### Band gap and volume per atom for crystals that contain magnesium

The table lists band gap and volume per atom for 8 crystals that contain magnesium, calculated with revTPSS in VASP. The column of mean atomic mass follows directly from each formula.

| crystal | structure | band gap (eV) | mean atomic mass (u) | volume per atom (Å³) |
|---|---|---|---|---|
| CaMg2Sb2 | P-3m1 | 0.824 | 66.4 | 28.4 |
| MgGa5 | P-6m2 | 0.000 | 62.2 | 18.1 |
| Mg2Sn | antifluorite | 0.000 | 55.8 | 25.9 |
| MgSe | zinc blende | 2.873 | 51.6 | 26.6 |
| MgZn2CdO4 | Amm2 | 0.687 | 41.4 | 13.7 |
| LiMg2Ag | Heusler | 0.000 | 40.9 | 18.1 |
| Li2Mg4GaAg | P4/mmm | 0.000 | 36.1 | 18.0 |
| MgSc2C2 | P-6m2 | 0.000 | 27.6 | 15.7 |

Of all entries, CaMg2Sb2 has the largest volume per atom (28.4 Å³) and MgZn2CdO4 the smallest (13.7 Å³). A higher mean atomic mass tends to go with a larger volume per atom. Compare MgGa5 with MgSe. With 62.2 u, MgGa5 has the higher mean atomic mass (against 51.6 u), yet its volume per atom of 18.1 Å³ is smaller than the 26.6 Å³ of MgSe.